This table lists the density of states near the Fermi level and work function of 6 films with (010) faces that contain germanium. All values were calculated with LDA in CP2K. The crystal structures were relaxed beforehand with a different method, PBEsol.

```
crystal        crystal structure   film  DOS within 0.2 eV of the Fermi level (states/eV per atom)  work function (eV)
Si3Ge4C(010)                  Cm  7.5 Å                                                      0.126                4.61
Si4GeC(010)                 Imm2  7.2 Å                                                      0.227                4.92
Ti2SiGe(010)              P2_1/m  9.1 Å                                                      0.548                4.05
CoNiSiGe(010)             P2_1/m  8.1 Å                                                      0.578                4.61
Ni2SiGe(010)              Pmc2_1  5.6 Å                                                      0.653                4.50
Ni2Ge(010)                  Pnma  5.7 Å                                                      0.662                4.84
```

Knowing the work function of a crystal in this table does not tell you much about its density of states near the Fermi level.